Calculated with TPSS in VASP 6.6.1, the minimum direct gaps of 16 crystals of three elements are summarized in the following table. Each structure had been relaxed with PBEsol before the present calculations. From the formula alone, the mean atomic mass is fixed, so it is not a computed result.

<table>
<tr><th>crystal</th><th>minimum direct gap (eV)</th><th>mean atomic mass (u)</th></tr>
<tr><td>Zn3CdO4 (P-43m)</td><td>0.3</td><td>47</td></tr>
<tr><td>Nb2Pd3Se8 (Pbam)</td><td>0.6</td><td>87</td></tr>
<tr><td>Sc3In2N5 (I4/mmm)</td><td>0.6</td><td>43</td></tr>
<tr><td>InCuO2 (P6_3/mmc)</td><td>0.8</td><td>53</td></tr>
<tr><td>AgNbO3 (P4/mbm)</td><td>0.9</td><td>50</td></tr>
<tr><td>Ge3SnS4 (Cm)</td><td>0.9</td><td>58</td></tr>
<tr><td>Zn3CdSe4 (P-43m)</td><td>1.3</td><td>78</td></tr>
<tr><td>Zn2SeS (Cm)</td><td>1.9</td><td>60</td></tr>
<tr><td>ScNbO4 (P-4m2)</td><td>2.2</td><td>34</td></tr>
<tr><td>AlCuO2 (R-3m)</td><td>2.6</td><td>31</td></tr>
<tr><td>Mg3CdO4 (Pm-3m)</td><td>3.2</td><td>31</td></tr>
<tr><td>ScAlN2 (P3m1)</td><td>3.4</td><td>25</td></tr>
<tr><td>HfSi5N8 (I-4)</td><td>3.6</td><td>31</td></tr>
<tr><td>HfTiO4 (Pmn2_1)</td><td>3.6</td><td>48</td></tr>
<tr><td>LiClO3 (P2_1/m)</td><td>5.3</td><td>18</td></tr>
<tr><td>NaClO3 (P2_1/m)</td><td>5.4</td><td>21</td></tr>
</table>

A higher mean atomic mass mostly goes together with a smaller minimum direct gap. One departure from this trend involves Zn3CdSe4 and Zn3CdO4: although the mean atomic mass of Zn3CdSe4 is higher (78 u versus 47 u), its minimum direct gap, 1.3 eV, is larger than that of Zn3CdO4, 0.3 eV. The minimum direct gap ranges from 0.3 eV for Zn3CdO4 to 5.4 eV for NaClO3.